The following table contains calculated maximum shift of a host atom, maximum atomic spin moment and gap between filled and empty levels for 9 point defects in crystals that contain chlorine. All calculations used rev-vdW-DF2 and were run in VASP 6.6.1.

```
crystal    crystal structure                                      defect  max. shift of a host atom (Å)  max. spin moment of an atom (μB)  gap between filled and empty levels (eV)
CrCl3                 P3_212  Cr vacancy (site 2 of 2), cell of 23 atoms                          0.171                               2.8                                     0.000
MgCl2              CdI2 type                Mg vacancy, cell of 26 atoms                          0.066                               0.2                                     0.000
Ag2ReCl6                 R-3                Re vacancy, cell of 35 atoms                          1.182                               1.4                                     0.000
ScAlCl6                   R3  Cl vacancy (site 2 of 2), cell of 31 atoms                          0.393                               0.3                                     0.056
Tl4CdCl4O             I4/mmm                Tl vacancy, cell of 29 atoms                          0.497                               0.2                                     0.116
BiSCl                   Pnma                Bi vacancy, cell of 23 atoms                          2.264                               0.2                                     0.169
TaI2Cl2                 Immm   I vacancy (site 2 of 2), cell of 29 atoms                          0.156                               0.2                                     0.190
NiSnCl2O2               Pmm2   O vacancy (site 2 of 2), cell of 23 atoms                          0.185                               1.5                                     0.287
BeCl2                   Ibam                Be vacancy, cell of 29 atoms                          0.181                               0.4                                     0.419
```

For the crystals considered here, knowing the gap between filled and empty levels gives little indication of the maximum shift of a host atom.